## Maximum shift of a host atom and outward shift of the neighbours of magnesium vacancies

This data set contains 10 magnesium vacancies. For each, VASP with r2SCAN provides the calculated maximum shift of a host atom and outward shift of the neighbours.

| crystal | crystal structure | defect | max. shift of a host atom (Å) | mean outward shift of neighbours (Å) |
|---|---|---|---|---|
| CaMg2 | P6_3/mmc | Mg vacancy (12-fold site), cell of 35 atoms | 0.04 | 0.0 |
| MgHf3N4 | Pm-3m | Mg vacancy, cell of 31 atoms | 0.09 | 0.1 |
| MgTi2O4 | spinel | Mg vacancy, cell of 27 atoms | 0.12 | 0.1 |
| Mg14AgSb | P-6m2 | Mg vacancy (next to 10 Mg and 2 Sb), cell of 31 atoms | 0.13 | 0.0 |
| Ca2Mg4Bi3As | P3m1 | Mg vacancy (site 1 of 4), cell of 29 atoms | 0.20 | -0.1 |
| MgSn2Se2S | P-3m1 | Mg vacancy, cell of 23 atoms | 0.31 | 0.2 |
| Mg3CdF8 | P2/m | Mg vacancy (site 2 of 2), cell of 23 atoms | 0.36 | 0.2 |
| Mg3ZnS3O | Amm2 | Mg vacancy (next to 2 O), cell of 31 atoms | 0.50 | 0.5 |
| MgSe2O5 | Pbcn | Mg vacancy, cell of 31 atoms | 1.15 | 0.2 |
| MgH2 | Pbcn | Mg vacancy, cell of 23 atoms | 2.61 | 0.3 |

The maximum shift of a host atom and the outward shift of the neighbours tend to rise together: a larger maximum shift of a host atom usually comes with a larger outward shift of the neighbours. Compare the Mg vacancy in Ca2Mg4Bi3As with the Mg vacancy in MgHf3N4: the Mg vacancy in Ca2Mg4Bi3As has a larger maximum shift of a host atom (0.20 Å against 0.09 Å), and still its outward shift of the neighbours is smaller (-0.1 Å against 0.1 Å).